Using UPET, the mean nearest-neighbour distance and Young's modulus were calculated at the PET-MAD-S 1.6 level for 8 crystals of space group Cmmm that contain oxygen, and the values are summarised in the following table.

```
crystal   mean nearest-neighbour distance (Å)  Young's modulus (GPa)
ZrSiO4                                   1.84                    347
VGaO4                                    1.88                    281
TiSO4                                    1.92                    213
RuWO4                                    1.96                    254
TiWO4                                    1.96                    236
NbWO4                                    1.99                    281
W2MoS3O6                                 2.01                    191
BiSbO4                                   2.05                    149
```

BiSbO4 shows the largest mean nearest-neighbour distance (2.05 Å) and ZrSiO4 the smallest (1.84 Å). In general, the Young's modulus tends to be lower where the mean nearest-neighbour distance is larger. The comparison of NbWO4 with TiSO4 runs counter to this trend. Although NbWO4 has the larger mean nearest-neighbour distance of the two (1.99 Å against 1.92 Å), its Young's modulus is higher (281 GPa against 213 GPa).